In this exercise we look at 11 films that contain sulfur. Their minimum direct gap, electron affinity, ionisation energy and surface energy were calculated with LDA, using VASP 6.6.1, and are listed in the table.

| crystal | crystal structure | film | minimum direct gap (eV) | electron affinity (eV) | ionisation energy (eV) | surface energy (J/m²) |
|---|---|---|---|---|---|---|
| GeS2(10-11) | P3_221 | 8.0 Å | 0.7 | 5.72 | 6.406 | 0.564 |
| PdS2(010) | Pbca | 5.6 Å | 0.7 | 5.10 | 5.706 | 0.606 |
| NaAg2SbS4(100) | I-42m | 12.1 Å | 1.1 | 4.65 | 5.629 | 0.432 |
| Ga2S3(100) | Imm2 | 7.3 Å | 2.3 | 4.32 | 6.521 | 0.579 |
| BiSb3Te4S2(010) | Cm | 8.3 Å | 0.9 | 4.29 | 5.121 | 0.414 |
| ZnS(10-10) | P6_3mc | 7.5 Å | 1.0 | 4.29 | 5.247 | 1.006 |
| Zn5TeS4(100) | I-4m2 | 5.8 Å | 1.3 | 4.01 | 5.157 | 0.593 |
| MgSnTeS(11-20) | R3m | 14.2 Å | 1.1 | 3.83 | 4.736 | 0.523 |
| Zn2SeS(11-20) | P3m1 | 5.8 Å | 2.4 | 3.74 | 6.134 | 0.569 |
| Pb5SeS4(100) | I4/mmm | 8.3 Å | 1.1 | 3.73 | 4.740 | 0.432 |
| MgZn2S3(010) | Cc | 5.7 Å | 2.5 | 3.46 | 6.004 | 0.715 |

Looking at the electron affinity column, the largest value belongs to GeS2(10-11) (5.72 eV) and the smallest to MgZn2S3(010) (3.46 eV). A larger minimum direct gap mostly goes with a smaller electron affinity in this table.

The tendency does not hold for Ga2S3(100) and MgSnTeS(11-20): Ga2S3(100) has the larger minimum direct gap, 2.3 eV against 1.1 eV, but a larger electron affinity, 4.32 eV against 3.83 eV. Likewise, NaAg2SbS4(100) does not fit the pattern when set beside BiSb3Te4S2(010). Its minimum direct gap is larger (1.1 eV against 0.9 eV), yet the electron affinity of NaAg2SbS4(100) is larger than that of BiSb3Te4S2(010), 4.65 eV against 4.29 eV. The 4 crystals that contain zinc have a mean electron affinity of 3.88 eV. For the others, the mean is 4.52 eV.